The table lists the substitution energy, distance to the site's neighbours and gap between filled and empty levels of 7 point defects in crystals that contain oxygen, calculated with PBEsol in VASP 6.6.1.

| crystal | crystal structure | defect | substitution energy (eV) | mean distance to neighbours (Å) | gap between filled and empty levels (eV) |
|---|---|---|---|---|---|
| Sr2HfSnO6 | C2/m | Pb-doped, cell of 40 atoms | 3.0 | 2.1397 | 2.867 |
| SrTiO3 | cubic perovskite | Pb-doped, cell of 35 atoms | 4.4 | 2.7783 | 1.847 |
| TiO2 | P4_2/mnm | Ge-doped, cell of 24 atoms | 4.3 | 1.9133 | 1.744 |
| LiHC2O2 | P-1 | N-doped, cell of 36 atoms | -0.6 | 1.0255 | 0.626 |
| TaNbO5 | Pmc2_1 | F-doped, cell of 28 atoms | 0.0 | 2.2288 | 0.000 |
| ZnAl2O4 | Cmcm | In-doped, cell of 42 atoms | 2.5 | 2.2553 | 0.000 |
| MgZnO2 | P4/mmm | Sb-doped, cell of 32 atoms | 6.8 | 2.2782 | 0.000 |

We see no clear link between the gap between filled and empty levels and the substitution energy among these crystals. The defects are neutral, and their energies are for atoms exchanged with the pure elements.